Calculated formation energy and mean nearest-neighbour distance for crystals of space group P-42_1m that contain oxygen

This table holds calculated formation energy and mean nearest-neighbour distance for 12 crystals of space group P-42_1m that contain oxygen. The calculations used r2SCAN and were run in VASP. The mean atomic mass column is derived from the formulas, not from the calculations.

\begin{tabular}{lrrr}
\hline
crystal & formation energy (eV/atom) & mean nearest-neighbour distance (Å) & mean atomic mass (u) \\
\hline
HfWO4 & -2.81 & 1.986 & 71.1 \\
TaWO4 & -2.45 & 1.995 & 71.5 \\
HfGeO4 & -2.79 & 1.933 & 52.5 \\
Ta2PdO6 & -2.41 & 1.934 & 62.7 \\
Sr2MgPb2O7 & -1.97 & 2.085 & 60.5 \\
HfNbO4 & -3.27 & 2.043 & 55.9 \\
GeSnO4 & -1.84 & 1.923 & 42.6 \\
SiGeO4 & -2.36 & 1.792 & 27.5 \\
MgSb2O6 & -1.88 & 1.934 & 40.4 \\
MgBi2O6 & -1.32 & 2.060 & 59.8 \\
Sr2MgSi2O7 & -3.29 & 1.806 & 30.6 \\
NbWO4 & -2.44 & 2.000 & 56.8 \\
\hline
\end{tabular}

Crystals with a higher mean atomic mass mostly have a larger mean nearest-neighbour distance as well. Ta2PdO6 does not follow this: its mean atomic mass is higher than that of HfNbO4 (62.7 u against 55.9 u), yet its mean nearest-neighbour distance is smaller (1.934 Å against 2.043 Å). HfWO4 and MgBi2O6 likewise do not follow the tendency. With 71.1 u against 59.8 u, HfWO4 has the higher mean atomic mass, while its mean nearest-neighbour distance, 1.986 Å, is smaller than the 2.060 Å of MgBi2O6. In this set, Sr2MgPb2O7 has the largest mean nearest-neighbour distance and SiGeO4 the smallest mean nearest-neighbour distance, with values of 2.085 Å and 1.792 Å.